### Crystals of space group F-43m: formation energy, density of states near the Fermi level and volume per atom

Using VASP 6.6.1 with LDA, we obtained the formation energy, density of states near the Fermi level and volume per atom of 14 crystals of space group F-43m, listed in the table below.

```
crystal,formation energy (eV/atom),DOS within 0.2 eV of the Fermi level (states/eV per atom),volume per atom (Å³)
CsKWF6,-2.721,1.618,16.85
TiTaIrMo,-0.591,0.333,15.14
YCu4Pt,-0.414,0.589,13.61
HfNi5,-0.381,1.058,11.53
ZrNi5,-0.359,1.113,11.68
Be5Pd,-0.343,0.135,8.54
ZrInIr4,-0.324,0.807,16.42
ZrGaIr4,-0.253,1.004,16.02
ZrAgIr4,-0.216,1.100,16.04
ZrHgIr4,-0.215,0.917,16.37
InCu4Au,-0.030,0.376,13.40
NbRuMo2,-0.021,0.976,15.12
InCu4Ag,0.006,0.373,13.40
TiNbCu4,0.064,1.648,12.81
```

Knowing the formation energy of a crystal here says little about its volume per atom. At the top of the formation energy range stands TiNbCu4 with 0.064 eV/atom. At the bottom stands CsKWF6 with -2.721 eV/atom.